Calculations with r2SCAN+D3(BJ)-ATM in the unnamed code gave the electronic permittivity, maximum zone-centre phonon frequency without LO shift and minimum direct gap of 7 crystals that contain niobium. These values are collected in the table.

```
crystal,structure,electronic relative permittivity,"max. phonon at Γ, no LO shift (cm⁻¹)",minimum direct gap (eV)
LiNbO2,P6_3/mmc,8.26,720.78,1.852
Nb2O5,C2/m,4.74,830.49,3.359
Sr2LaNbO6,Fm-3m,4.23,850.48,3.637
Sr2NbAlO6,Fm-3m,4.24,856.06,3.508
CsKNb2O6,R3m,4.66,860.53,3.199
NbAlO4,Pbcn,5.01,862.61,3.325
Sr2NbInO6,Fm-3m,4.24,866.29,4.215
```

In minimum direct gap, Sr2NbInO6 leads the table with 4.215 eV. LiNbO2 comes last with 1.852 eV. The minimum direct gap tends to fall as the electronic permittivity rises. It is mostly smaller where the electronic permittivity is higher.

Nb2O5 is an exception. Its electronic permittivity is higher than that of CsKNb2O6, 4.74 against 4.66. Yet its minimum direct gap is larger, 3.359 eV against 3.199 eV. Averaged over the 3 crystals that contain strontium, the minimum direct gap is 3.787 eV. Averaged over the others, it is 2.934 eV.